Calculated elastic constant C13 and Young's modulus for 9 crystals of four elements follow. Method: PET-OMat-S, program: UPET.

| crystal | C13 (GPa) | Young's modulus (GPa) |
|---|---|---|
| Na2Al2SiPb (P4mm) | 18.95 | 35 |
| TiZnIn2N4 (P-6m2) | 72.75 | 132 |
| CaCoNiSi2 (I-4m2) | 82.58 | 149 |
| TiCoNiSi6 (P3m1) | 78.94 | 167 |
| Hf4In2CN (P-3m1) | 86.96 | 201 |
| Li2NbSbO6 (R-3) | 94.64 | 226 |
| TaAlCoIr (P4mm) | 167.68 | 246 |
| TiVMnRu (P4mm) | 116.66 | 255 |
| Ta2Nb3MoC6 (P3m1) | 211.32 | 419 |

Ta2Nb3MoC6 has the highest Young's modulus, 419 GPa. Na2Al2SiPb has the lowest, 35 GPa. In most pairs of crystals, the one with the higher Young's modulus also has the higher elastic constant C13. An exception: TiCoNiSi6 has a higher Young's modulus than CaCoNiSi2 (167 GPa, 149 GPa), while its elastic constant C13 of 78.94 GPa is lower than the 82.58 GPa of CaCoNiSi2. For the 3 crystals that contain silicon, the mean Young's modulus comes to 117 GPa. The other crystals give 246 GPa.